### Table of density, minimum direct gap, volume per atom and effective electron mass for crystals of space group P3m1

This entry collects 9 crystals of space group P3m1. For each one I list the density, minimum direct gap, volume per atom and effective electron mass, calculated in SIESTA at the LDA level.

```
crystal,density (g/cm³),minimum direct gap (eV),volume per atom (Å³),electron mass (mₑ)
Mo2TeSe3,7.4,1.08,20.8,0.5
Li4I3Cl,3.4,4.23,26.8,0.4
Mg3Te2Se,3.7,1.89,30.5,0.2
Mg2Cd4SeS5,4.2,1.05,24.1,0.1
Ga3InSe3S,5.1,0.63,24.0,0.1
ScIn3N4,6.2,0.75,15.0,0.1
Al2Ga3InN6,5.6,1.10,11.5,0.2
W4TeSe5S2,9.4,0.59,19.5,0.4
Al6SbAs5,3.9,0.85,23.7,0.3
```

The volume per atom runs from 11.5 Å³ for Al2Ga3InN6 up to 30.5 Å³ for Mg3Te2Se. Where the volume per atom is larger, the density is usually lower. The rule is not strict.

One exception is Mo2TeSe3: its volume per atom is larger than that of Al2Ga3InN6 (20.8 Å³ against 11.5 Å³), yet its density is higher (7.4 g/cm³ against 5.6 g/cm³). For Mo2TeSe3 the mean atomic mass is 92.7 u, against 38.5 u for Al2Ga3InN6. This is why Mo2TeSe3 is denser, even with its larger volume per atom. The 3 crystals that contain indium have a mean volume per atom of 16.8 Å³, the others one of 24.2 Å³.